I have now computed lattice parameter c and formation energy for 6 crystals of space group P4mm that contain fluorine with PBE, running Quantum ESPRESSO 7.5, and the results are collected in the following table.

```
crystal       c (Å)  formation energy (eV/atom)
NaBiCl2F2    6.7909                       -1.88
CsRbClF      7.1639                       -2.30
NaBiBr2F2    7.1865                       -1.75
CsTlBrF      7.3571                       -1.78
NaBiI2F2     8.5792                       -1.59
BaSrZn2N2F2  8.7553                       -1.48
```

As far as I can see, the formation energy tends to follow the lattice parameter c: where the lattice parameter c is larger, the formation energy is usually higher too. The trend fails for CsRbClF and NaBiCl2F2. CsRbClF leads in lattice parameter c, 7.1639 Å to 6.7909 Å, and yet its formation energy of -2.30 eV/atom is lower than the -1.88 eV/atom of NaBiCl2F2. I compared CsRbClF and NaBiBr2F2, whose lattice parameter c is almost the same at 7.1639 Å and 7.1865 Å. Their formation energy, however, is clearly different, -2.30 eV/atom for the first and -1.75 eV/atom for the second.